This table contains calculated values of the formation energies for 15 crystals of three elements. The calculations were made with PBEsol in VASP. The mean atomic mass column follows directly from the formula, not from the calculations.

```
crystal          structure  mean atomic mass (u)  formation energy (eV/atom)
GaAlN2                Pmmn                  31.2                      -0.778
Al6CoCu              P-6m2                  35.5                      -0.164
Cs3RbI4              Pm-3m                 124.0                      -1.679
Ru3WO8                 R-3                  51.3                      -1.312
Nb6AlSb               Pm-3                  88.3                      -0.253
Hf5TiC6               C2/m                  84.4                      -0.988
Ti3Ni3O8              R-3m                  32.0                      -2.097
WSiGe                 C2/m                  94.9                      -0.223
CdSnO3              Pca2_1                  55.8                      -1.433
HfP2S6                Fdd2                  48.1                      -0.697
Si14GeC              P-4m2                  29.9                       0.076
AlNiRu2              F-43m                  72.0                      -0.081
Na6ZnTl2              C2/m                  68.0                      -0.036
LiWO3     cubic perovskite                  47.8                      -2.130
V6CN2                 P312                  38.4                      -0.956
```

No clear relation between the formation energy and the mean atomic mass is seen in this table. The mean formation energy is -1.743 eV/atom for the 4 crystals that contain oxygen and -0.525 eV/atom for all others in the table. A formation energy of 0.076 eV/atom is calculated for Si14GeC, the highest value in the table. The lowest, -2.130 eV/atom, belongs to LiWO3.